Maximum atomic spin moment and density of states near the Fermi level of crystals that contain iridium

Each of the 9 crystals that contain iridium in the table was calculated with PBE in CP2K 2026.2, and the columns give the maximum atomic spin moment and density of states near the Fermi level that came out. The crystal structures were relaxed beforehand with PBEsol, a different method from the one used for these values.

```
crystal     structure  max. spin moment of an atom (μB)  DOS within 0.2 eV of the Fermi level (states/eV per atom)
MnAl2Ir        P4/mmm                               1.9                                                        0.5
Co2Ir       CdI2 type                               0.0                                                        2.1
Al5Ni2IrRu       Pmm2                               0.0                                                        0.8
CoIr             P3m1                               0.0                                                        2.0
Sr2Ir2O5       P4/mmm                               0.6                                                        0.7
Ir2Pb2O5       P4/mmm                               0.7                                                        0.6
V2NiIrSi2         R3m                               0.9                                                        0.8
Al4CoNiIr2     P4/mmm                               0.6                                                        0.4
MnGa2Ir        P4/mmm                               2.7                                                        0.4
```

If you compare two crystals from the table, the one with the larger maximum atomic spin moment usually has the lower density of states near the Fermi level. Compare V2NiIrSi2 with Al4CoNiIr2. Although V2NiIrSi2 has a larger maximum atomic spin moment (0.9 μB versus 0.6 μB), its density of states near the Fermi level is higher (0.8 states/eV per atom versus 0.4 states/eV per atom). The 3 crystals that contain cobalt have a mean density of states near the Fermi level of 1.5 states/eV per atom, the others one of 0.6 states/eV per atom.